This table covers 16 crystals of space group P3m1. Its columns hold the minimum optical phonon frequency and elastic constant C13, which we obtain from SevenNet-l3i5 calculations in SevenNet 0.13.0.

| crystal | min. optical phonon at Γ (cm⁻¹) | C13 (GPa) |
|---|---|---|
| LiGaS2 | 23.8 | 9 |
| SiSnPbC | 31.6 | 26 |
| AlGa4InP6 | 43.0 | 37 |
| Al3SbAsP | 58.4 | 39 |
| HfSi2C3 | 70.8 | 64 |
| Mg3Zn2CdO6 | 45.7 | 86 |
| ZrSiC2 | 17.5 | 86 |
| Zn5CuO6 | 39.6 | 96 |
| Al3NiPt | 133.2 | 107 |
| Hf3Ti3Si2C4 | 52.6 | 120 |
| Ti2Co2NiSi4 | 91.4 | 124 |
| ZrHfAlN3 | 126.4 | 175 |
| TaNbN | 114.0 | 198 |
| Ta2WCN2 | 95.4 | 213 |
| TaMoN | 97.6 | 238 |
| HfWCN | 112.4 | 258 |

Of all entries, HfWCN shows the highest elastic constant C13 (258 GPa), while LiGaS2 shows the lowest elastic constant C13 (9 GPa). Crystals with a higher elastic constant C13 mostly have a higher minimum optical phonon frequency as well. Compare Ta2WCN2 and Al3NiPt. The elastic constant C13 of Ta2WCN2 is higher, 213 GPa against 107 GPa, but its minimum optical phonon frequency is lower: 95.4 cm⁻¹ against 133.2 cm⁻¹. Another exception appears when we compare Zn5CuO6 with Al3SbAsP. Although Zn5CuO6 shows the higher elastic constant C13 (96 GPa against 39 GPa for Al3SbAsP), its minimum optical phonon frequency is lower, with 39.6 cm⁻¹ against 58.4 cm⁻¹. The mean elastic constant C13 comes to 216 GPa for the 5 crystals that contain nitrogen, against 72 GPa for the rest.

Such calculations say nothing about whether each crystal can be made. Some of the crystals listed exist only on paper.